Using Quantum ESPRESSO at the PBEsol level, we obtain the maximum atomic spin moment, density, volume per atom and density of states near the Fermi level of 12 crystals that contain lead, listed in the table.

| crystal | max. spin moment of an atom (μB) | density (g/cm³) | volume per atom (Å³) | DOS within 0.2 eV of the Fermi level (states/eV per atom) |
|---|---|---|---|---|
| FePbO3 (cubic perovskite) | 2.65 | 9.24 | 11.18 | 0.29 |
| Fe3Co3Pb2C2 (Pmmm) | 1.53 | 11.31 | 11.49 | 1.06 |
| TiVPb2O6 (P4/mmm) | 0.58 | 8.62 | 11.73 | 0.25 |
| SrRu2PbO6 (Imm2) | 0.85 | 8.20 | 12.01 | 0.56 |
| TiTaPb2O6 (P4/mmm) | 0.29 | 9.68 | 12.69 | 0.30 |
| RuSnPb2O6 (I4/m) | 1.02 | 9.42 | 12.87 | 0.44 |
| Rh2Pb2O5 (P4/mmm) | 0.58 | 9.60 | 13.46 | 0.75 |
| ZnCoPb2O4 (P4/mmm) | 1.80 | 8.52 | 14.69 | 0.50 |
| YRu3Pb2 (P6/mmm) | 0.23 | 11.21 | 19.91 | 1.07 |
| MnPb (CsCl type) | 3.80 | 10.56 | 20.60 | 1.18 |
| VPb2 (P6_222) | 1.33 | 11.68 | 22.05 | 0.79 |
| CrPb2 (P6_222) | 3.96 | 10.52 | 24.54 | 0.62 |

In this table the volume per atom and the maximum atomic spin moment show no clear relation. The largest value of the maximum atomic spin moment belongs to CrPb2 (3.96 μB) and the smallest to YRu3Pb2 (0.23 μB).

Whether each crystal can be made lies outside what these calculations show, and some exist only on paper.